## Crystals of space group P6_322: mean nearest-neighbour distance and density

The mean nearest-neighbour distance and density in the following table were computed in Quantum ESPRESSO 7.5 with PBE, for 13 crystals of space group P6_322. I added the mean atomic mass for comparison. It comes from the formula, not from the calculations. As a rule, PBE overestimates volumes slightly compared with measurements, and the densities come out slightly too low as a result.

| crystal | mean nearest-neighbour distance (Å) | density (g/cm³) | mean atomic mass (u) |
|---|---|---|---|
| Zr3Se | 2.586 | 6.2 | 88.2 |
| Cu5W | 2.590 | 11.0 | 83.6 |
| TaCu5 | 2.589 | 10.6 | 83.1 |
| Zr3S | 2.474 | 5.8 | 76.4 |
| Zr3O | 2.277 | 6.7 | 72.4 |
| Zr3N | 2.268 | 6.5 | 71.9 |
| Zr3C | 2.303 | 6.2 | 71.4 |
| Cu5Mo | 2.588 | 9.0 | 68.9 |
| NbCu5 | 2.592 | 8.7 | 68.4 |
| Ni3N | 1.882 | 8.0 | 47.5 |
| GeO2 | 1.751 | 3.2 | 34.9 |
| SiO2 | 1.621 | 2.1 | 20.0 |
| CO2 | 1.389 | 2.7 | 14.7 |

The mean nearest-neighbour distance ranges from 1.389 Å for CO2 to 2.592 Å for NbCu5. There is a general tendency for the density and the mean nearest-neighbour distance to rise together, though not in every case. This does not hold for Ni3N and Zr3S. Although Ni3N has a higher density, 8.0 g/cm³ against 5.8 g/cm³, its mean nearest-neighbour distance of 1.882 Å is smaller than the 2.474 Å of Zr3S. A further case is Zr3O compared with Zr3Se. Their density values are 6.7 g/cm³ and 6.2 g/cm³, so the higher density belongs to Zr3O, while their mean nearest-neighbour distance values are 2.277 Å and 2.586 Å, which means the mean nearest-neighbour distance of Zr3O is smaller. The mean nearest-neighbour distance rises steadily along the series CO2 1.389 Å, SiO2 1.621 Å, GeO2 1.751 Å, in which one element descends its group of the periodic table.